Listed are 20 films that contain copper with their density of states near the Fermi level, surface energy and work function, as calculated with PBEsol in VASP.

| crystal | crystal structure | film | DOS within 0.2 eV of the Fermi level (states/eV per atom) | surface energy (J/m²) | work function (eV) |
|---|---|---|---|---|---|
| Ca2Cu(010) | Pnma | 4.1 Å | 0.775 | 0.69 | 2.8 |
| Zr2Cu(110) | C2/m | 9.0 Å | 1.167 | 1.88 | 3.4 |
| MgCuSb(110) | half-Heusler | 8.7 Å | 0.168 | 0.85 | 3.9 |
| Al3Cu(10-10) | P-3m1 | 7.2 Å | 0.320 | 0.77 | 4.0 |
| MgAl2Cu(001) | Cmcm | 14.2 Å | 0.357 | 1.55 | 4.3 |
| CoCu3Sn4(10-10) | P-3m1 | 10.4 Å | 0.569 | 1.12 | 4.3 |
| Al2CuRh(010) | C2/m | 5.7 Å | 0.555 | 1.80 | 4.3 |
| FeNiCu(11-20) | P3m1 | 5.0 Å | 0.914 | 2.39 | 4.4 |
| Al2CuAg(110) | P4mm | 6.0 Å | 0.383 | 1.21 | 4.5 |
| Co2CuAg(010) | Cm | 6.5 Å | 1.032 | 1.85 | 4.5 |
| Cu4Pt(001) | Immm | 19.5 Å | 0.382 | 2.00 | 4.5 |
| AlNiCu2(11-20) | R-3m | 6.5 Å | 0.616 | 1.58 | 4.5 |
| CuIr(11-20) | WC type | 4.0 Å | 1.108 | 2.57 | 4.6 |
| Al5FeCu4(010) | C2/m | 8.0 Å | 0.537 | 1.62 | 4.7 |
| NiCu4(10-11) | R-3m | 4.3 Å | 0.589 | 2.03 | 4.7 |
| TiCuRu2(110) | P4/mmm | 6.5 Å | 1.151 | 2.31 | 4.8 |
| CoCuPt(11-20) | P3m1 | 4.0 Å | 1.311 | 2.24 | 4.9 |
| CoNi2Cu(110) | Pmm2 | 8.0 Å | 1.246 | 2.14 | 5.1 |
| CuRu3(111) | Cu3Au type | 8.6 Å | 1.651 | 2.16 | 5.2 |
| TlCu2S2(101) | I4/mmm | 7.1 Å | 0.448 | 0.44 | 5.3 |

CuIr(11-20) has the highest surface energy in the table, 2.57 J/m². The lowest surface energy, 0.44 J/m², belongs to TlCu2S2(101). A higher surface energy generally goes with a higher density of states near the Fermi level in this set. Against this tendency, Cu4Pt(001) has a higher surface energy than Ca2Cu(010) (2.00 J/m² against 0.69 J/m²) and still a lower density of states near the Fermi level (0.382 states/eV per atom against 0.775 states/eV per atom).